## Calculated volume per atom and minimum direct gap of crystals that contain lutetium

For 9 crystals that contain lutetium, this entry gives volume per atom and minimum direct gap as obtained from WC calculations in SIESTA 5.4.2.

| crystal | volume per atom (Å³) | minimum direct gap (eV) |
|---|---|---|
| Lu2ScAlO6 (C2/m) | 11.0 | 3.804 |
| LuBO3 (R-3c) | 11.2 | 5.399 |
| LuTaO4 (P2/c) | 11.7 | 4.211 |
| LuScO3 (C2/m) | 12.9 | 3.815 |
| LuF3 (P-3m1) | 13.9 | 7.095 |
| LuYBi2O6 (P3m1) | 14.2 | 1.806 |
| LaLuO3 (P3m1) | 14.3 | 4.301 |
| LuCuS2 (P3m1) | 18.9 | 2.018 |
| Cs2LiLuCl6 (R-3m) | 28.1 | 5.127 |

Across these crystals, minimum direct gaps and volumes per atom vary without evident connection. Such calculations leave open whether every crystal here can be made. Several are known only on paper.